The table lists the ionisation energy, minimum direct gap and surface energy of 13 films with (11-20) faces, all calculated with LDA in CP2K.

```
crystal             crystal structure   film  ionisation energy (eV)  minimum direct gap (eV)  surface energy (J/m²)
Zn2SeS(11-20)                     R3m  3.9 Å                    5.93                    2.711                  0.480
Zn3Cd2Se2S3(11-20)                R3m  3.9 Å                    6.07                    2.511                  0.404
GaAlN2(11-20)                    P3m1  6.3 Å                    6.10                    2.336                  2.277
YAgSe2(11-20)                    P3m1  4.1 Å                    5.56                    1.837                  0.570
AgBr(11-20)                  wurtzite  8.7 Å                    6.55                    1.547                  0.114
AlInAs2(11-20)                   P3m1  8.3 Å                    5.37                    1.509                  0.648
AlGaSbAs(11-20)                  P3m1  8.3 Å                    5.14                    1.416                  0.637
GaInSbP(11-20)                   P3m1  4.2 Å                    5.40                    1.393                  0.366
CdSnTe2(11-20)                   R-3m  4.4 Å                    5.11                    1.216                  0.278
AlGaSbP(11-20)                    R3m  8.2 Å                    5.15                    1.177                  0.657
Pb3SeS2(11-20)                  P-3m1  8.4 Å                    4.77                    1.098                  0.450
B2PN(11-20)                       R3m  5.8 Å                    5.52                    1.076                  0.472
Si3Ge2C(11-20)                   P3m1  3.6 Å                    5.03                    0.743                  0.720
```

The surface energy spans from AgBr(11-20), at 0.114 J/m², to GaAlN2(11-20), at 2.277 J/m². In this table, surface energy and ionisation energy show no clear relation. For the 4 crystals that contain aluminium, the mean surface energy comes to 1.055 J/m². The others average 0.428 J/m².